We calculated the band gap and effective hole mass of 6 crystals that contain oxygen with r2SCAN+D3(BJ), using the unnamed code, and collected the results in this table. The mean atomic mass isn't a calculated result. It follows directly from the formula.

```
crystal	band gap (eV)	hole mass (mₑ)	mean atomic mass (u)
Si3SnO8 (Immm)	4.66	1.340	27.58
ZrZnO3 (C2/m)	3.83	0.917	40.92
Sc3Zn2GaO8 (R-3m)	3.67	1.261	33.10
SrPtTeO6 (P312)	2.74	3.097	56.25
CeSO (half-Heusler)	1.32	1.217	62.73
CdHg3O4 (Pm)	0.73	1.079	97.27
```

Crystals with a higher mean atomic mass tend to have a smaller band gap. ZrZnO3 and Sc3Zn2GaO8 go against the trend. With 40.92 u against 33.10 u, ZrZnO3 has the higher mean atomic mass, yet its band gap of 3.83 eV is larger than the 3.67 eV of Sc3Zn2GaO8. The largest band gap in the table belongs to Si3SnO8, at 4.66 eV, and the smallest band gap belongs to CdHg3O4, at 0.73 eV.